For each of 18 films that contain copper, the file records the work function and net spin moment per atom as calculated with r2SCAN using VASP. Before these calculations, all geometries had been optimised using PBEsol.

| crystal | crystal structure | film | work function (eV) | net moment per atom (μB) |
|---|---|---|---|---|
| CoNi2Cu2Ru(100) | – | 12 Å, Ru at the surface | 5.4 | 0.63 |
| CoNi2Cu2Rh(100) | – | 12 Å, Rh at the surface | 5.4 | 0.59 |
| CoNiCu(100) | – | 12 Å, Co at the surface | 5.3 | 0.81 |
| CrCuSe2(11-20) | R3m | 3.7 Å | 5.1 | 0.75 |
| CoNiCu2(110) | Pmmm | 4.1 Å | 4.9 | 0.64 |
| CoCu(100) | C2/m | 16.2 Å | 4.9 | 0.89 |
| Ni3Cu2Pt(11-20) | – | 7 Å, Pt at the surface | 4.8 | 0.39 |
| NiCu(110) | P4/mmm | 3.5 Å | 4.8 | 0.35 |
| Ni2Cu3(110) | I4/mmm | 5.3 Å | 4.8 | 0.19 |
| Co2Ni2CuPt(001) | – | 10 Å, Cu at the surface | 4.7 | 0.93 |
| CoCu2(001) | I4/mmm | 5.5 Å | 4.7 | 0.59 |
| MnAl2Cu(110) | P4/mmm | 7.9 Å | 4.7 | 0.75 |
| CoCuPt(11-20) | P3m1 | 5.3 Å | 4.7 | 0.75 |
| CoCuAg(001) | – | 11 Å, Ag at the surface | 4.6 | 0.59 |
| CoCu3Ag(100) | – | 7 Å, Ag at the surface | 4.4 | 0.38 |
| MnCu2Sn(001) | Cmcm | 6.5 Å | 4.4 | 1.05 |
| Ni3Cu2Ru(11-20) | – | 7 Å, Ru at the surface | 4.4 | 0.73 |
| Co2NiCu2(001) | Immm | 6.2 Å | 4.3 | 0.92 |

At 1.05 μB, the net spin moment per atom of MnCu2Sn(001) is the largest in the table, whereas that of Ni2Cu3(110), at 0.19 μB, is the smallest. Sorting by net spin moment per atom does not bring the values of work function into any recognisable order.